Computed density and formation energy of selected crystals that contain sulfur

Using MACE-MPA-0 in MACE, I worked out the density and formation energy for 9 crystals that contain sulfur, and these calculated values make up the table below.

| crystal | density (g/cm³) | formation energy (eV/atom) |
|---|---|---|
| BaSO4 (F-43m) | 3.856 | -2.287 |
| Zr3TiS8 (I-42m) | 3.854 | -1.233 |
| MgIn2S4 (spinel) | 3.959 | -0.819 |
| ScCu3S3 (R-3) | 4.744 | -0.785 |
| AlGaIn2S6 (Cm) | 3.969 | -0.656 |
| InCuSeS (I2_12_12_1) | 5.090 | -0.469 |
| Ga4Tl4Te6SeS (Amm2) | 6.489 | -0.441 |
| Hg6TeSe3S2 (P3m1) | 7.338 | -0.169 |
| Hg5Te4S (R3m) | 7.310 | -0.159 |

On the whole, crystals with a higher formation energy also have a higher density, although the pattern is not perfect. One exception concerns Zr3TiS8 and BaSO4. The formation energy is higher for Zr3TiS8 (-1.233 eV/atom) than for BaSO4 (-2.287 eV/atom), while the density of Zr3TiS8, at 3.854 g/cm³, is lower than that of BaSO4, at 3.856 g/cm³. Averaged over the 3 crystals that contain tellurium, the density is 7.046 g/cm³, compared with 4.245 g/cm³ for the rest. Of the crystals in the table, Hg6TeSe3S2 has the highest density (7.338 g/cm³) and Zr3TiS8 has the lowest density (3.854 g/cm³).